The following table contains the formation energy, maximum zone-centre phonon frequency without LO shift and elastic constant C11 of 8 crystals of space group F-43m. All values are calculated, using MACE-MPA-0 in MACE 0.3.16.

| crystal | formation energy (eV/atom) | max. phonon at Γ, no LO shift (cm⁻¹) | C11 (GPa) |
|---|---|---|---|
| AlCoMo2 | -0.0461 | 300 | 289.7 |
| GaCoNiCu | -0.0596 | 215 | 155.7 |
| MgAl4CuO8 | -2.7811 | 725 | 251.7 |
| GaInAgPt | -0.0516 | 141 | 64.1 |
| InFeAgPd | 0.0343 | 161 | 112.3 |
| InCoNiCu | 0.1575 | 204 | 133.2 |
| TaAlAgIr | -0.2195 | 223 | 161.2 |
| TaVRuW | -0.1163 | 251 | 426.7 |

There is a general tendency for the elastic constant C11 to be higher in crystals whose maximum zone-centre phonon frequency without LO shift is higher. Comparing MgAl4CuO8 with TaVRuW gives a counterexample. The maximum zone-centre phonon frequency without LO shift is higher for MgAl4CuO8 (725 cm⁻¹ against 251 cm⁻¹), while the elastic constant C11 is lower (251.7 GPa against 426.7 GPa). The elastic constant C11 ranges from 64.1 GPa for GaInAgPt to 426.7 GPa for TaVRuW. Averaged over the 3 crystals that contain indium, the elastic constant C11 is 103.2 GPa. For the others the average is 257.0 GPa.